Calculated mean nearest-neighbour distance, density and bulk modulus for crystals of the Cu3Au type that contain silver

The table lists mean nearest-neighbour distance, density and bulk modulus for 6 crystals of the Cu3Au type that contain silver. All values were calculated with PBEsol in VASP.

\begin{tabular}{lrrr}
\hline
crystal & mean nearest-neighbour distance (Å) & density (g/cm³) & bulk modulus (GPa) \\
\hline
Ag3Pt & 2.83 & 13.37 & 153 \\
Ag3Hg & 2.92 & 12.35 & 109 \\
MgAg3 & 2.88 & 8.51 & 95 \\
CaAg3 & 3.04 & 7.63 & 67 \\
SrAg3 & 3.15 & 7.74 & 53 \\
Sr3Ag & 3.78 & 4.04 & 17 \\
\hline
\end{tabular}

The table shows a tendency: a larger mean nearest-neighbour distance goes mostly with a lower bulk modulus. Ag3Hg and MgAg3 go against this. Ag3Hg has the larger mean nearest-neighbour distance (2.92 Å against 2.88 Å), yet its bulk modulus is higher: 109 GPa against 95 GPa.